The table lists the calculated ionisation energy, electron affinity and band gap of 16 films that contain copper. All values were obtained with HSE06 in VASP. The structures used here were obtained from a previous relaxation with r2SCAN.

| crystal | crystal structure | film | ionisation energy (eV) | electron affinity (eV) | band gap (eV) |
|---|---|---|---|---|---|
| LaCuO2(11-20) | R-3m | 3.9 Å | 5.1 | 1.424 | 3.693 |
| CuSi2N3(110) | Cmc2_1 | 14.2 Å | 5.5 | 2.000 | 3.510 |
| CuCl(110) | zinc blende | 3.8 Å | 5.8 | 2.734 | 3.099 |
| GaCuSe2(110) | I-42d | 4.0 Å | 6.3 | 3.251 | 3.072 |
| CuPN2(110) | I-42d | 9.3 Å | 6.6 | 3.579 | 2.996 |
| CuBr(110) | zinc blende | 4.0 Å | 5.7 | 2.746 | 2.982 |
| Rb2CuBr2Cl2(001) | Cmce | 10.7 Å | 7.2 | 4.963 | 2.217 |
| InCd2CuS4(100) | I-42m | 5.6 Å | 5.6 | 3.512 | 2.109 |
| CuI(110) | zinc blende | 6.3 Å | 5.8 | 3.671 | 2.108 |
| Cu2S(001) | P4_32_12 | 13.0 Å | 5.3 | 3.183 | 2.076 |
| Cu2O(311) | Pn-3m | 6.4 Å | 5.4 | 3.592 | 1.839 |
| Al2CuAsSe2(100) | I-4m2 | 3.9 Å | 5.4 | 3.585 | 1.824 |
| CuSiAsS(11-20) | R3m | 7.5 Å | 5.8 | 4.540 | 1.264 |
| CuAgS(010) | Cmcm | 13.4 Å | 5.5 | 4.236 | 1.259 |
| TlCuSe2(110) | I-42d | 4.1 Å | 5.4 | 4.468 | 0.923 |
| In2CuAsSe2(100) | I-4m2 | 8.4 Å | 5.2 | 4.376 | 0.812 |

The band gaps and electron affinities in the table are broadly anticorrelated: crystals with a larger band gap mostly show a smaller electron affinity. One deviation from the trend is found when Rb2CuBr2Cl2(001) is compared with Al2CuAsSe2(100): with a larger band gap (2.217 eV against 1.824 eV), Rb2CuBr2Cl2(001) nevertheless has an electron affinity that is larger (4.963 eV against 3.585 eV). The electron affinity is largest for Rb2CuBr2Cl2(001) (4.963 eV) and smallest for LaCuO2(11-20) (1.424 eV). The 3 crystals that contain arsenic have a mean electron affinity of 4.167 eV, whereas the mean for the remaining crystals is 3.335 eV.